## Exercise: density of states near the Fermi level and change in volume per atom across point defects in crystals that contain titanium

Here 11 point defects in crystals that contain titanium are compared by their density of states near the Fermi level and change in volume per atom, each value calculated with GFN1-xTB as implemented in tblite 0.8.0.

| crystal | crystal structure | defect | DOS within 0.4 eV of the Fermi level (states/eV per atom) | change in volume (%) |
|---|---|---|---|---|
| TiMoSe2S2 | P-6m2 | Sc-doped, cell of 24 atoms | 0.5 | -0.141 |
| TiMoS4 | P-6m2 | Nb-doped, cell of 24 atoms | 0.7 | -2.561 |
| TiMoSe4 | P-6m2 | 6.25% As | 0.8 | -3.050 |
| TiNbS4 | Cmmm | Cl-doped, cell of 24 atoms | 0.9 | 1.155 |
| Ti2CuS4 | spinel | In-doped, cell of 28 atoms | 1.1 | -1.529 |
| TiO | P-62m | 16.7% Pb | 1.4 | 8.552 |
| Ti4O5 | I4/m | Cd-doped, cell of 36 atoms | 1.8 | 0.509 |
| Ti2O | CdI2 type | Mo-doped, cell of 27 atoms | 2.6 | 2.276 |
| TiS | WC type | P-doped, cell of 54 atoms | 2.6 | -0.081 |
| Ti3SeS2 | P-6m2 | Hf-doped, cell of 24 atoms | 2.6 | 3.712 |
| Ti2SeS | Imm2 | 12.5% Te | 3.3 | 2.981 |

Of all entries, Ti2SeS with 12.5% Te shows the highest density of states near the Fermi level (3.3 states/eV per atom), while Sc-doped TiMoSe2S2 shows the lowest (0.5 states/eV per atom). As a rule, though not without exceptions, a larger change in volume per atom goes together with a higher density of states near the Fermi level in this table. Against the tendency, TiO with 16.7% Pb combines a larger change in volume per atom than Mo-doped Ti2O (8.552 % against 2.276 %) with a density of states near the Fermi level that is lower (1.4 states/eV per atom against 2.6 states/eV per atom). Sc-doped TiMoSe2S2 and TiMoSe4 with 6.25% As do not follow the tendency either. Here Sc-doped TiMoSe2S2 has the larger change in volume per atom, at -0.141 % against -3.050 % for TiMoSe4 with 6.25% As, while its density of states near the Fermi level is lower, with 0.5 states/eV per atom against 0.8 states/eV per atom. Among the crystals, 3 contain molybdenum. Their mean density of states near the Fermi level is 0.7 states/eV per atom, while that of the others is 2.0 states/eV per atom.